This memo reports work function and density of states near the Fermi level for 11 films with (0001) faces. All values come from PBE calculations in VASP.

| crystal | crystal structure | film | work function (eV) | DOS within 0.2 eV of the Fermi level (states/eV per atom) |
|---|---|---|---|---|
| GeSn(0001) | P-6m2 | 14.4 Å, H-capped | 4.50 | 0.027 |
| Zn(0001) | hcp | 14.8 Å | 4.09 | 0.203 |
| Ag(0001) | R-3m | 14.6 Å | 4.41 | 0.302 |
| In2Tl3(0001) | – | 14 Å, In at the surface | 3.74 | 0.561 |
| TaSi2(0001) | P6_222 | 4.4 Å | 4.35 | 0.600 |
| NiRe3(0001) | – | 9 Å, Ni at the surface | 5.32 | 0.622 |
| Nb3Te4(0001) | P6_3/m | 3.7 Å | 4.26 | 0.675 |
| CrMo2Sn6(0001) | – | 7 Å, Mo at the surface | 4.25 | 0.817 |
| Ni3S2(0001) | R32 | 4.8 Å | 5.28 | 1.281 |
| Ir(0001) | hcp | 15.6 Å | 5.57 | 1.308 |
| Zr(0001) | hcp | 10.2 Å | 4.17 | 1.589 |

Ir(0001) has the largest work function in the table, at 5.57 eV, and In2Tl3(0001) the smallest, at 3.74 eV. We see no clear trend linking the density of states near the Fermi level to the work function in these data.